# Crystals that contain sulfur and their band gaps

For 13 crystals that contain sulfur we calculated the band gaps with mBJ in VASP, and the table collects those values. One thing to keep in mind: the structures were relaxed beforehand with a different method, PBE. The mean atomic mass isn't something we calculated. It follows directly from the formula.

<table>
<tr><th>crystal</th><th>structure</th><th>mean atomic mass (u)</th><th>band gap (eV)</th></tr>
<tr><td>Pb2TeS</td><td>P4/mmm</td><td>144</td><td>0.7</td></tr>
<tr><td>Sn2Pb4TeSeS4</td><td>Amm2</td><td>117</td><td>1.3</td></tr>
<tr><td>CsLiAu2S2</td><td>C2/m</td><td>100</td><td>3.1</td></tr>
<tr><td>KNaPt4Se3S3</td><td>Cm</td><td>98</td><td>1.5</td></tr>
<tr><td>Cd4TeSeS2</td><td>Pm</td><td>90</td><td>1.4</td></tr>
<tr><td>HfSO</td><td>P2_13</td><td>76</td><td>4.1</td></tr>
<tr><td>CsLi2AuS2</td><td>C2/m</td><td>68</td><td>3.8</td></tr>
<tr><td>Zn2Cd3S5</td><td>R3m</td><td>63</td><td>2.7</td></tr>
<tr><td>Zn4SeS3</td><td>Amm2</td><td>55</td><td>3.1</td></tr>
<tr><td>Mg6Te2SeS3</td><td>P31m</td><td>48</td><td>3.2</td></tr>
<tr><td>MgZn5S6</td><td>P3m1</td><td>45</td><td>3.7</td></tr>
<tr><td>CsLi3S2</td><td>P-3m1</td><td>36</td><td>4.4</td></tr>
<tr><td>NaAgH2S2</td><td>Pccm</td><td>33</td><td>3.8</td></tr>
</table>

For band gap, the two ends are CsLi3S2 at 4.4 eV and Pb2TeS at 0.7 eV. If you sort by band gap, the mean atomic mass mostly goes down, so a larger band gap tends to come with a lower mean atomic mass. Against the trend, HfSO has a larger band gap than Mg6Te2SeS3, 4.1 eV against 3.2 eV, and a mean atomic mass that is higher, 76 u against 48 u. The 4 crystals that contain tellurium have a mean band gap of 1.6 eV, and the rest have one of 3.4 eV.